# Films with (11-20) faces that contain oxygen compared by electron affinity and band gap

The table lists the electron affinity and band gap of 10 films with (11-20) faces that contain oxygen, which we calculate with r2SCAN+D3(BJ) in the unnamed code.

| crystal | crystal structure | film | electron affinity (eV) | band gap (eV) |
|---|---|---|---|---|
| KClO3(11-20) | R3m | 14.3 Å | 1.050 | 5.637 |
| ScAlO3(11-20) | R3c | 10.2 Å | 2.450 | 4.482 |
| RbSrCO3F(11-20) | P-6m2 | 10.5 Å | 1.229 | 4.322 |
| LiTaO3(11-20) | R3c | 10.3 Å | 3.238 | 4.018 |
| Y2ScAlO6(11-20) | P-6m2 | 7.1 Å | 1.598 | 3.709 |
| MgTiO3(11-20) | R3c | 7.6 Å | 3.807 | 3.469 |
| ZnGeO3(11-20) | R-3 | 5.0 Å | 4.657 | 2.672 |
| LiSbO3(11-20) | R-3 | 5.2 Å | 4.702 | 2.608 |
| CuScO2(11-20) | P6_3/mmc | 8.1 Å | 1.718 | 2.450 |
| CaRu2O6(11-20) | P-31m | 10.4 Å | 5.100 | 0.277 |

- CaRu2O6(11-20) has the largest electron affinity in the table (5.100 eV), and KClO3(11-20) has the smallest electron affinity (1.050 eV).
- The electron affinity and the band gap run in opposite directions, with a larger electron affinity generally going with a smaller band gap.
- The tendency does not hold for MgTiO3(11-20) and CuScO2(11-20). With an electron affinity of 3.807 eV, MgTiO3(11-20) exceeds CuScO2(11-20) (1.718 eV) in this respect, but its band gap of 3.469 eV is larger than that of CuScO2(11-20), which is 2.450 eV.
- Separating the 3 crystals that contain scandium from the rest gives mean values of electron affinity of 1.922 eV and 3.398 eV, respectively.